# Results for crystals that contain strontium: band gap and effective electron mass

Listed here are the band gap and effective electron mass of 6 crystals that contain strontium, as obtained from BLYP calculations run in SIESTA. The crystal structures had been relaxed with PBEsol before these calculations. The mean atomic mass column needs no calculation, since it follows from the formula alone. Keep in mind that BLYP usually gives band gaps smaller than those found in measurements. Keep in mind that such calculations cannot tell us whether every one of these crystals can actually be made. Some are known only on paper.

| crystal | mean atomic mass (u) | band gap (eV) | electron mass (mₑ) |
|---|---|---|---|
| SrHfTiPbO6 (Pmmm) | 61.7 | 2.36 | 0.716 |
| SrCaHf2O6 (I-42m) | 58.1 | 4.27 | 0.828 |
| SrZr2PbO6 (Amm2) | 57.3 | 3.34 | 0.722 |
| BaSrTi2O6 (Fm-3m) | 41.7 | 1.87 | 0.570 |
| BaSr2Ti3O9 (Cmmm) | 40.0 | 1.85 | 0.570 |
| SrCa3Nb2O9 (P-3m1) | 35.8 | 3.04 | 0.785 |

There is a tendency for the band gap to be larger when the effective electron mass is larger. One exception is SrCa3Nb2O9. Its effective electron mass is larger than that of SrZr2PbO6 (0.785 mₑ against 0.722 mₑ), and still its band gap, at 3.04 eV, is smaller than that of SrZr2PbO6, at 3.34 eV.